This table holds the effective electron mass and band gap for 8 crystals of two elements. None of it is measured: the numbers were computed with PBEsol+D3, using SIESTA 5.4.2.

| crystal | structure | electron mass (mₑ) | band gap (eV) |
|---|---|---|---|
| AlN | wurtzite | 0.36 | 4.3 |
| KF | rock salt | 0.54 | 6.2 |
| CuI | zinc blende | 0.16 | 1.6 |
| MgF2 | rutile | 0.52 | 6.7 |
| KH | rock salt | 0.47 | 3.2 |
| Li2Te | antifluorite | 0.35 | 2.7 |
| NaI | rock salt | 0.26 | 3.9 |
| MgSe | zinc blende | 0.19 | 2.7 |

There is a rough trend in the table: a larger band gap mostly comes with a larger effective electron mass. For AlN and KH the rule breaks down. The band gap is 4.3 eV for AlN and 3.2 eV for KH, while the effective electron mass is 0.36 mₑ for AlN and 0.47 mₑ for KH, so the effective electron mass of AlN is smaller. The largest effective electron mass belongs to KF, with 0.54 mₑ, and the smallest effective electron mass to CuI, with 0.16 mₑ. Keep in mind that PBEsol+D3 usually gives band gaps smaller than the measured values.